This screening covers 16 crystals that contain sulfur. For each crystal, the band gap and density were computed at the r2SCAN level using GPAW 26.7.0.

| crystal | structure | band gap (eV) | density (g/cm³) |
|---|---|---|---|
| Na2SrSiS4 | P-42_1m | 3.4 | 2.17 |
| GeS2 | P3_121 | 2.3 | 3.24 |
| ZnIn2S4 | I-4 | 2.1 | 4.17 |
| BaSnS2 | P2_1/c | 2.0 | 4.46 |
| ScAgTeS | I2_12_12_1 | 1.4 | 4.53 |
| Zr3HfS8 | P-43m | 1.3 | 4.76 |
| GaCuS2 | R3m | 0.5 | 4.72 |
| MgPbS2 | I4/mcm | 0.3 | 5.60 |
| GaInTeS | Fmmm | 0.2 | 5.19 |
| WS2O | P4/mmm | 0.0 | 5.29 |
| SrSnS3 | cubic perovskite | 0.0 | 4.01 |
| ZnPbTeS | P4/mmm | 0.0 | 7.02 |
| TaS4 | P4/mcc | 0.0 | 5.43 |
| MoS2 | rutile | 0.0 | 4.79 |
| AlMo4S8 | F-43m | 0.0 | 4.74 |
| Hg4TeSeS2 | P3m1 | 0.0 | 7.58 |

Of all crystals listed, Hg4TeSeS2 has the highest density (7.58 g/cm³). Na2SrSiS4 has the lowest density (2.17 g/cm³). Crystals with a larger band gap tend to have a lower density. The trend is not strict. Compare Zr3HfS8 with SrSnS3. The band gap is 1.3 eV for Zr3HfS8 and 0.0 eV for SrSnS3. The density, however, is 4.76 g/cm³ for Zr3HfS8 and 4.01 g/cm³ for SrSnS3, so that of Zr3HfS8 is higher. Of the crystals listed, 4 contain tellurium. These have a mean density of 6.08 g/cm³, compared with 4.45 g/cm³ for the remainder.